Table of Fermi velocity and density of states near the Fermi level for a set of crystals of three elements

The table below lists the Fermi velocity and density of states near the Fermi level of 9 crystals of three elements, as calculated with PBE in VASP 6.6.1. Before the present calculations, LDA had been used to relax the crystal structures. The mean atomic mass is given by the composition and is therefore independent of the calculations reported here.

```
crystal          mean atomic mass (u)  mean Fermi velocity (×10⁵ m/s)  DOS within 0.2 eV of the Fermi level (states/eV per atom)
Si2GeC (R3m)                    35.20                            8.36                                                       0.23
TaVC2 (R-3m)                    63.98                            5.08                                                       0.39
TaMoC2 (R-3m)                   75.23                            6.03                                                       0.42
NbMoAs2 (Imm2)                  84.67                            4.19                                                       0.49
TiTaSi2 (Cmmm)                  71.25                            4.60                                                       0.51
CoGeTe2 (C2/m)                  96.69                            5.70                                                       0.66
TaAl2Ni (I-4m2)                 73.40                            3.19                                                       0.75
Au2PtIr (P-6m2)                195.31                            3.10                                                       1.24
MnFeCo (P3m1)                   56.57                            2.93                                                       1.38
```

A higher density of states near the Fermi level is, for the most part, accompanied by a lower Fermi velocity. CoGeTe2 and NbMoAs2 form an exception: the higher density of states near the Fermi level belongs to CoGeTe2 (0.66 states/eV per atom, compared with 0.49 states/eV per atom), whereas its Fermi velocity (5.70 ×10⁵ m/s) is higher than that of NbMoAs2 (4.19 ×10⁵ m/s). A distinction can be drawn between the 3 crystals that contain carbon, with a mean Fermi velocity of 6.49 ×10⁵ m/s, and the rest, with 3.95 ×10⁵ m/s. The highest Fermi velocity in the table belongs to Si2GeC (8.36 ×10⁵ m/s), the lowest to MnFeCo (2.93 ×10⁵ m/s).